**Calculated maximum shift of a host atom and gap between filled and empty levels of point defects in crystals that contain bromine**

This section collects maximum shift of a host atom and gap between filled and empty levels for 9 point defects in crystals that contain bromine. All values are my own PBEsol results from Quantum ESPRESSO.

| crystal | crystal structure | defect | max. shift of a host atom (Å) | gap between filled and empty levels (eV) |
|---|---|---|---|---|
| KBr | CsCl type | K vacancy, cell of 31 atoms | 0.22 | 0.00 |
| RbBr | rock salt | Rb vacancy, cell of 31 atoms | 0.11 | 0.00 |
| Ba2CuBrO2 | R-3m | Ba vacancy, cell of 23 atoms | 0.40 | 0.11 |
| Cs2BrCl | P4/mmm | Cl interstitial, +1.2% biaxial strain in the (001) plane, cell of 33 atoms | 0.71 | 0.42 |
| NaAgBrCl | R3m | Na-on-Ag antisite, cell of 28 atoms | 0.06 | 2.24 |
| Na2BrCl | P4/mmm | Li interstitial, cell of 33 atoms | 0.47 | 0.00 |
| Ca2BrN | R-3m | Ca vacancy, +2.25% biaxial strain in the (0001) plane, cell of 27 atoms | 0.25 | 0.27 |
| CsGeIBr2 | Amm2 | Br interstitial, cell of 31 atoms | 1.63 | 0.00 |
| Ti2BrN2F | – | Ti vacancy (4-fold site), sheet, cell of 23 atoms | 0.99 | 0.22 |

Sorting by gap between filled and empty levels does not bring the maximum shift of a host atom into any clear order. Among the 3 entries that contain chlorine, the gap between filled and empty levels averages 0.89 eV. The remaining crystals average 0.10 eV.